Density of states near the Fermi level, density and mean nearest-neighbour distance for a set of crystals that contain tantalum

The density of states near the Fermi level, density and mean nearest-neighbour distance of 9 crystals that contain tantalum were computed with Quantum ESPRESSO, using PW91, and are shown in the following table.

```
crystal,structure,DOS within 0.2 eV of the Fermi level (states/eV per atom),density (g/cm³),mean nearest-neighbour distance (Å)
TaW,Cmmm,0.8,17.8,2.79
TaNbMo,P3m1,1.0,11.9,2.78
TiTaW2,P4/mmm,1.2,15.0,2.78
Ta3Si,Pm-3n,1.1,14.1,2.64
Ti3TaSi4,Pmmm,0.6,6.0,2.60
TaAs,P-62m,0.4,10.5,2.54
ZrTaC2,P-6m2,0.5,10.2,2.27
Ta2VC3,Immm,0.4,11.7,2.17
TaB2,P6/mmm,0.3,12.2,2.01
```

As a rule, the mean nearest-neighbour distance is larger where the density of states near the Fermi level is higher, though the rule is not strict. The tendency does not hold for Ta3Si and TaW. With 1.1 states/eV per atom against 0.8 states/eV per atom, Ta3Si has the higher density of states near the Fermi level, but with 2.64 Å against 2.79 Å, its mean nearest-neighbour distance is smaller. Of the crystals in the table, TiTaW2 has the highest density of states near the Fermi level (1.2 states/eV per atom) and TaB2 the lowest (0.3 states/eV per atom).